# A comparison of Poisson's ratio, longitudinal speed of sound and mean nearest-neighbour distance across crystals of two elements

Using PET-MAD-S 1.6 in UPET, I worked out the Poisson's ratio, longitudinal speed of sound and mean nearest-neighbour distance for 7 crystals of two elements, and these calculated values make up the table below.

```
crystal,structure,Poisson's ratio,longitudinal speed of sound (km/s),mean nearest-neighbour distance (Å)
RuAs4,P2_1/c,0.2485,5.58,2.4423
VPt2,Immm,0.3015,4.57,2.6814
V2C,CdI2 type,0.2682,7.93,2.0131
GaN,wurtzite,0.2569,7.40,1.9454
Ge7Pb,Amm2,0.2800,3.96,2.5055
RuGe2,I4/mcm,0.2946,4.95,2.5411
Cd2C,antifluorite,0.3223,4.32,2.5242
```

Cd2C comes out with the highest Poisson's ratio in the table, 0.3223, whilst RuAs4 has the lowest Poisson's ratio, 0.2485. The data suggest that the mean nearest-neighbour distance tends to increase with the Poisson's ratio, even if not every crystal follows this. One exception concerns V2C and RuAs4. The Poisson's ratio is higher for V2C (0.2682) than for RuAs4 (0.2485), while the mean nearest-neighbour distance of V2C, at 2.0131 Å, is smaller than that of RuAs4, at 2.4423 Å.